For 11 crystals of three elements, the band gaps given here were computed at the G0W0@PBE level using ABINIT 10.8.3. All calculations start from structures relaxed with PBE. Of the quantities listed, the mean atomic mass is the one determined by the formula and not by the calculations.

\begin{tabular}{lrrr}
\hline
crystal & structure & band gap (eV) & mean atomic mass (u) \\
\hline
Cs2IBr & P4/mmm & 5.51 & 118.2 \\
ZrSnO4 & P-4m2 & 2.83 & 45.7 \\
CsPbCl3 & cubic perovskite & 3.53 & 89.3 \\
MgZn2O3 & P-3m1 & 3.11 & 33.8 \\
AlNO4 & I-4 & 8.43 & 17.5 \\
YNbO4 & Cmmm & 3.50 & 41.0 \\
KNO3 & R3m & 7.33 & 20.2 \\
KNbO3 & cubic perovskite & 2.26 & 36.0 \\
InAlN2 & P4/mmm & 1.76 & 42.5 \\
CuAgO & Cmme & 0.95 & 62.5 \\
ScTaO4 & Cmmm & 4.01 & 48.3 \\
\hline
\end{tabular}

In this set of crystals, the mean atomic mass shows no clear dependence on the band gap. Of the crystals in the table, 3 contain nitrogen. Their mean band gap is 5.84 eV, while that of the rest is 3.21 eV.

The band gap is largest for AlNO4 and smallest for CuAgO, with values of 8.43 eV and 0.95 eV respectively. For CsPbCl3 the band gap is 3.53 eV and the mean atomic mass 89.3 u. For YNbO4 the values are 3.50 eV and 41.0 u, so only the mean atomic mass differs appreciably.